**Table of density of states near the Fermi level and maximum atomic spin moment for films that contain oxygen**

Here we look at 9 films that contain oxygen. Their density of states near the Fermi level and maximum atomic spin moment were calculated in SIESTA 5.4.2 with PBEsol, and the table below shows the results. Before these calculations, all structures were relaxed with a different method, r2SCAN.

```
crystal           crystal structure    film  DOS within 0.2 eV of the Fermi level (states/eV per atom)  max. spin moment of an atom (μB)
La2CoCuO6(11-20)                R-3  10.9 Å                                                        0.7                             1.839
Sr2FeO3(010)                   Immm   7.6 Å                                                        0.6                             3.259
TiRuO4(010)                    Cmmm   9.9 Å                                                        0.5                             0.915
TiFeO3(0001)                    R-3   9.2 Å                                                        0.5                             3.602
NaNiO2(100)                    C2/m   7.5 Å                                                        0.4                             0.612
Sr2VO4(001)                  I4/mmm  18.8 Å                                                        0.3                             0.760
NbCrO4(100)                   I-4m2   5.8 Å                                                        0.3                             2.635
VO2(101)                   P4_2/mnm   4.8 Å                                                        0.2                             1.041
Ba2FeBiO6(110)                Fm-3m  11.7 Å                                                        0.1                             2.610
```

As for the density of states near the Fermi level, the two ends of the range are marked by La2CoCuO6(11-20) with 0.7 states/eV per atom and by Ba2FeBiO6(110) with 0.1 states/eV per atom. A plot of the density of states near the Fermi level against the maximum atomic spin moment would show the points scattered without a clear trend.